The table below lists the maximum atomic spin moment and gap between filled and empty levels of 14 point defects in crystals that contain oxygen, all calculated with r2SCANh in VASP 6.6.1. We did not relax the structures again here. They come from an earlier relaxation with r2SCAN.

| crystal | crystal structure | defect | max. spin moment of an atom (μB) | gap between filled and empty levels (eV) |
|---|---|---|---|---|
| LiLa2FeO6 | R-3 | Li interstitial, cell of 41 atoms | 2.7 | 1.2 |
| BaTiSi3O9 | P-6c2 | Ti interstitial, cell of 29 atoms | 2.3 | 0.6 |
| SnO2 | P4_2/mnm | Cr-doped, cell of 24 atoms | 2.1 | 1.6 |
| ZrHf3O8 | Amm2 | Nb-doped, cell of 24 atoms | 0.8 | 1.4 |
| Li2O | R-3m | 25% N, +2% biaxial strain in the (111) plane | 0.6 | 0.0 |
| Ba3SrTa2O9 | P6_3/m | N-doped, cell of 30 atoms | 0.6 | 2.1 |
| WO3 | P4/ncc | 8.33% N | 0.5 | 0.0 |
| Zr2HfTiO8 | Cmmm | N-doped, cell of 24 atoms | 0.5 | 2.2 |
| Na2BiSbO4 | C2 | N-doped, cell of 32 atoms | 0.3 | 1.4 |
| CaWO4 | I4_1/a | V-doped, cell of 24 atoms | 0.2 | 0.0 |
| K2Al2Sb2O7 | P-3m1 | Si-doped, cell of 26 atoms | 0.2 | 2.8 |
| Na2MgC2O6 | R-3 | Pb-doped, cell of 44 atoms | 0.2 | 1.7 |
| ZrHfO4 | I-4m2 | 20% Y | 0.1 | 0.0 |
| Ta2O5 | C2/c | O vacancy (site 2 of 3), cell of 27 atoms | 0.0 | 1.1 |

As far as this table goes, the maximum atomic spin moment and the gap between filled and empty levels are not related in any obvious way.